### Crystals of space group Cmmm: minimum direct gap, effective electron mass and mean nearest-neighbour distance

Listed here are 9 crystals of space group Cmmm together with their minimum direct gap, effective electron mass and mean nearest-neighbour distance, each calculated with LDA in VASP.

```
crystal     minimum direct gap (eV)  electron mass (mₑ)  mean nearest-neighbour distance (Å)
Ti2SnPb3O9                      2.3               1.158                               2.0747
HfTiO4                          2.2               0.916                               1.9662
GeTeO4                          1.7               0.843                               1.9436
HfTi2Pb3O9                      2.0               0.682                               2.0759
Sr3ZrTi2O9                      2.4               0.572                               2.0852
Sr2CaTi3O9                      2.2               0.513                               2.0760
Sr2CaZr3O9                      3.5               0.487                               2.1764
Mg7ZnO8                         4.3               0.356                               2.0778
Mg6ZnCdS8                       0.8               0.305                               2.5507
```

The mean nearest-neighbour distance ranges from 1.9436 Å for GeTeO4 to 2.5507 Å for Mg6ZnCdS8. On the whole, the mean nearest-neighbour distance is smaller where the effective electron mass is larger, though the tendency is not strict. Ti2SnPb3O9 and GeTeO4 run against this tendency. Ti2SnPb3O9 has the larger effective electron mass of the two (1.158 mₑ against 0.843 mₑ), yet its mean nearest-neighbour distance is larger (2.0747 Å against 1.9436 Å).